Calculations with AM05 in SIESTA give the formation energy, mean nearest-neighbour distance and band gap for the 15 crystals that contain sulfur in the table below. The mean atomic mass is not a result of the calculations. It follows directly from the formula of each crystal.

```
crystal       structure  formation energy (eV/atom)  mean nearest-neighbour distance (Å)  band gap (eV)  mean atomic mass (u)
Mg4Al6SO12        I-43m                       −2.77                               1.8480            4.1                    21
MgS           rock salt                       −1.45                               2.6086            2.7                    28
Li2TaNbS6            R3                       −1.11                               2.3751            1.0                    48
Mg4Te2SeS            Pm                       −1.02                               2.5953            2.2                    58
Al5AgS8           F-43m                       −0.94                               2.3549            1.3                    36
Zn2SeS             Ima2                       −0.70                               2.3524            1.7                    60
AlGaAg2S4           I-4                       −0.64                               2.3417            1.6                    55
Rb2S3N2O3            Pm                       −0.61                               1.7562            1.1                    34
Be2SeSO2            R3m                       −0.60                               1.9050            0.0                    27
MnZnS2               Cm                       −0.58                               2.3239            1.2                    46
InCuSeS      I2_12_12_1                       −0.41                               2.3869            0.0                    72
Hg2SeS            P-4m2                       −0.35                               2.6105            0.0                   128
Hg2SnTeS2          Imm2                       −0.25                               2.7684            0.0                   119
TaNb2SbC2S2      Pmn2_1                       −0.15                               2.3455            0.0                    72
Cu2AgTeS3Cl          Cm                       −0.14                               2.3352            0.8                    62
```

The formation energy ranges from −2.77 eV/atom for Mg4Al6SO12 up to −0.14 eV/atom for Cu2AgTeS3Cl. On the whole, the band gap is smaller where the formation energy is higher, although this is a tendency and not a strict rule. AlGaAg2S4 and Li2TaNbS6 go against the tendency. Although the formation energy of AlGaAg2S4 is higher (−0.64 eV/atom versus −1.11 eV/atom), its band gap is larger than that of Li2TaNbS6 (1.6 eV versus 1.0 eV).